Listed here are 9 films that contain titanium together with their work function, density of states near the Fermi level and surface energy, each calculated with PBEsol in VASP.

```
crystal        crystal structure    film  work function (eV)  DOS within 0.2 eV of the Fermi level (states/eV per atom)  surface energy (J/m²)
TiTaRu2(100)                Pmma   4.4 Å                4.46                                                      0.635                  2.409
TiO(100)                    C2/m   5.3 Å                2.85                                                      0.636                  2.544
HfTiSi2(100)              Pmn2_1   3.7 Å                4.21                                                      0.726                  2.186
HfTi3N2(010)                Amm2   3.5 Å                3.81                                                      0.810                  2.409
HfTiCuRu(110)               P4mm   4.4 Å                4.11                                                      0.858                  1.947
Ti2O(11-20)            CdI2 type   7.4 Å                3.19                                                      0.867                  2.372
Ti2InNi2(100)           P4_2/mnm  13.7 Å                3.87                                                      0.931                  2.152
TiAu(110)                   Pmma   3.6 Å                4.01                                                      1.098                  1.837
TiAg(100)                 P4/nmm   5.7 Å                3.72                                                      1.103                  1.841
```

The density of states near the Fermi level ranges from 0.635 states/eV per atom for TiTaRu2(100) to 1.103 states/eV per atom for TiAg(100). The density of states near the Fermi level and the surface energy tend to move in opposite directions: where the density of states near the Fermi level is higher, the surface energy is mostly lower. TiO(100) and TiTaRu2(100) run against this tendency. TiO(100) has the higher density of states near the Fermi level of the two (0.636 states/eV per atom against 0.635 states/eV per atom), yet its surface energy is higher (2.544 J/m² against 2.409 J/m²). With values of 0.858 states/eV per atom and 0.867 states/eV per atom, HfTiCuRu(110) and Ti2O(11-20) hardly differ in density of states near the Fermi level. Their surface energy, however, is 1.947 J/m² and 2.372 J/m² respectively.